Quantum ESPRESSO was used to compute the volume per atom and band gap of 11 crystals of space group R3m that contain oxygen with PBE. The table collects the results. Measured band gaps are usually larger than those from PBE.

\begin{tabular}{lrr}
\hline
crystal & volume per atom (Å³) & band gap (eV) \\
\hline
Mg2ZnCdO4 & 10.74 & 1.38 \\
AlInCuO4 & 11.50 & 0.00 \\
Ga3PO7 & 11.51 & 3.12 \\
SrTiO3 & 12.32 & 2.19 \\
Ca2TiSnO6 & 12.75 & 3.05 \\
KTaO3 & 13.06 & 2.19 \\
BaTiO3 & 13.47 & 2.62 \\
HfTiPb2O6 & 13.61 & 2.69 \\
ZrAlIn2BO6 & 15.19 & 2.45 \\
KBrO3 & 18.58 & 3.84 \\
TiSiO4 & 20.82 & 3.67 \\
\hline
\end{tabular}

At the top for volume per atom stands TiSiO4, with 20.82 Å³. At the bottom stands Mg2ZnCdO4, with 10.74 Å³. As a rule, the volume per atom goes up with the band gap. It is a tendency, not a law. Not every crystal fits. Ga3PO7 has a larger band gap than ZrAlIn2BO6, 3.12 eV against 2.45 eV. Yet its volume per atom is smaller, 11.51 Å³ against 15.19 Å³.